Minimum direct gaps for a set of crystals that contain zinc

This table gives calculated values of minimum direct gaps for 17 crystals that contain zinc. The calculations were done with PBEsol in FLEUR MaX-R8.1. Note for beginners: the structures were not relaxed with the same method. That step was done beforehand with PBE. Only the mean atomic mass column was not calculated in this way: it is taken from the formula.

| crystal | minimum direct gap (eV) | mean atomic mass (u) |
|---|---|---|
| Zn2GePbO6 (R3) | 0.16 | 51 |
| ZnCd3Se3S (Pm) | 0.53 | 84 |
| MgZn2HgTe4 (P-4m2) | 0.57 | 108 |
| ZnCd2SeS2 (Imm2) | 0.77 | 72 |
| Ca2ZnN2 (I4/mmm) | 0.97 | 35 |
| MgZn3O4 (Pm) | 1.17 | 36 |
| CdZnS2 (P-4m2) | 1.23 | 60 |
| ZnPbTeSe (P3m1) | 1.35 | 120 |
| MgZnSe2 (P6_3mc) | 1.43 | 62 |
| MgZnCdS3 (P3m1) | 1.49 | 50 |
| Zn2BeSeS2 (P3m1) | 1.74 | 47 |
| MgZn3O4 (Pm-3m) | 2.17 | 36 |
| Ba2ZnMoO6 (Fm-3m) | 2.28 | 53 |
| ZnBeS2 (P3m1) | 2.97 | 35 |
| Mg3ZnO4 (Cmmm) | 3.15 | 25 |
| Mg2ZnO3 (Immm) | 3.23 | 27 |
| MgZnF4 (I4_1/amd) | 4.24 | 28 |

There is a tendency here: the larger the minimum direct gap, the lower the mean atomic mass. It does not hold for every pair. Compare ZnPbTeSe with Zn2GePbO6. Although ZnPbTeSe has the larger minimum direct gap of the two (1.35 eV and 0.16 eV), its mean atomic mass of 120 u is higher than the 51 u of Zn2GePbO6. Ba2ZnMoO6 and Ca2ZnN2 form another exception: Ba2ZnMoO6 has the larger minimum direct gap (2.28 eV against 0.97 eV), yet its mean atomic mass of 53 u is higher than that of Ca2ZnN2, which is 35 u. The minimum direct gap ranges from 0.16 eV for Zn2GePbO6 up to 4.24 eV for MgZnF4.